This table gathers calculated values of formation energy, Young's modulus and bulk modulus for 11 crystals of space group C222. The calculations used PET-OMat-S and were run in UPET.

| crystal | formation energy (eV/atom) | Young's modulus (GPa) | bulk modulus (GPa) |
|---|---|---|---|
| CuAuSn8 | -0.039 | 29.6 | 47.12 |
| Na4Au3PdPb4 | -0.261 | 31.6 | 41.95 |
| Na4AuPd3Pb4 | -0.284 | 37.4 | 42.75 |
| Fe3CoB4 | -0.361 | 341.4 | 256.21 |
| Ti2TaVSi4Ge4 | -0.388 | 244.5 | 141.82 |
| HfTiNb2Ge8 | -0.393 | 203.8 | 126.37 |
| Zr2TaGe6 | -0.443 | 198.2 | 121.85 |
| Hf3TiSi8 | -0.475 | 218.8 | 131.81 |
| Ti2NbMoSi8 | -0.541 | 290.6 | 165.37 |
| Zr2CoNi2RuSi4 | -0.782 | 207.1 | 171.53 |
| Zr2Ni2IrRuSi4 | -0.812 | 202.0 | 177.87 |

At the two ends of the formation energy range sit CuAuSn8, with -0.039 eV/atom, and Zr2Ni2IrRuSi4, with -0.812 eV/atom. As a general tendency, the formation energy is lower in crystals whose bulk modulus is higher. The trend does not hold for Fe3CoB4 and Hf3TiSi8. Although Fe3CoB4 has the higher bulk modulus (256.21 GPa versus 131.81 GPa), its formation energy of -0.361 eV/atom is higher than the -0.475 eV/atom of Hf3TiSi8. For the 3 crystals that contain zirconium, the formation energy averages -0.679 eV/atom. The other crystals average -0.343 eV/atom. Not all of these crystals are known to be makeable, since calculations of this kind cannot show that, and some exist only on paper.